**Mean nearest-neighbour distance and minimum direct gap across films with (001) faces that contain selenium**

So we have 8 films with (001) faces that contain selenium. For each, the table shows the mean nearest-neighbour distance and minimum direct gap, calculated with PBEsol. The code was VASP.

<table>
<tr><th>crystal</th><th>crystal structure</th><th>film</th><th>mean nearest-neighbour distance (Å)</th><th>minimum direct gap (eV)</th></tr>
<tr><td>Te3Se2O10(001)</td><td>–</td><td>9 Å, Se at the surface</td><td>1.8012</td><td>2.5</td></tr>
<tr><td>CaSe(001)</td><td>rock salt</td><td>14.7 Å</td><td>2.9089</td><td>2.0</td></tr>
<tr><td>BaSe(001)</td><td>rock salt</td><td>16.4 Å</td><td>3.2439</td><td>1.7</td></tr>
<tr><td>InSe(001)</td><td>Pnnm</td><td>12.4 Å</td><td>2.6591</td><td>1.2</td></tr>
<tr><td>CsHgSe(001)</td><td>–</td><td>7 Å, Cs at the surface</td><td>2.9594</td><td>1.2</td></tr>
<tr><td>RuSe2(001)</td><td>Pa-3</td><td>5.9 Å</td><td>2.3867</td><td>0.5</td></tr>
<tr><td>PdPtSe4(001)</td><td>P2_1/c</td><td>11.8 Å</td><td>2.3861</td><td>0.4</td></tr>
<tr><td>Pb3TeSe2(001)</td><td>Immm</td><td>19.8 Å</td><td>2.9845</td><td>0.2</td></tr>
</table>

The mean nearest-neighbour distance runs from 1.8012 Å for Te3Se2O10(001) up to 3.2439 Å for BaSe(001). Compare the minimum direct gap with the mean nearest-neighbour distance. There's no clear pattern in this table.